## Minimum direct gaps of crystals of space group P4mm

This file covers 11 crystals of space group P4mm. Their minimum direct gaps are results of calculations with HSE06@PBE in GPAW 26.7.0, not measured values. The geometries used here were obtained from an earlier relaxation with PBEsol. The mean atomic mass is determined by the formula and is therefore independent of the method used.

| crystal | mean atomic mass (u) | minimum direct gap (eV) |
|---|---|---|
| SrHfSe3 | 101 | 1.892 |
| RbInBrCl | 79 | 3.684 |
| Cs2Ge2Br3Cl3 | 76 | 1.025 |
| Rb2Ca2SbAs | 75 | 2.151 |
| SrHfS3 | 72 | 2.216 |
| SrHfO3 | 63 | 5.886 |
| Ta3NbO10 | 57 | 3.184 |
| SrZrO3 | 45 | 5.648 |
| K2TaNbO6 | 45 | 3.731 |
| K3TaNb2O9 | 42 | 4.219 |
| LiNbO3 | 30 | 4.609 |

Crystals with a higher mean atomic mass tend to have a smaller minimum direct gap, although the relation is not strict. One case that departs from this is SrHfO3, whose mean atomic mass of 63 u exceeds the 42 u of K3TaNb2O9, while its minimum direct gap of 5.886 eV is larger than the 4.219 eV of K3TaNb2O9. A further exception concerns RbInBrCl and Rb2Ca2SbAs. RbInBrCl has the higher mean atomic mass (79 u against 75 u), yet its minimum direct gap is larger (3.684 eV against 2.151 eV).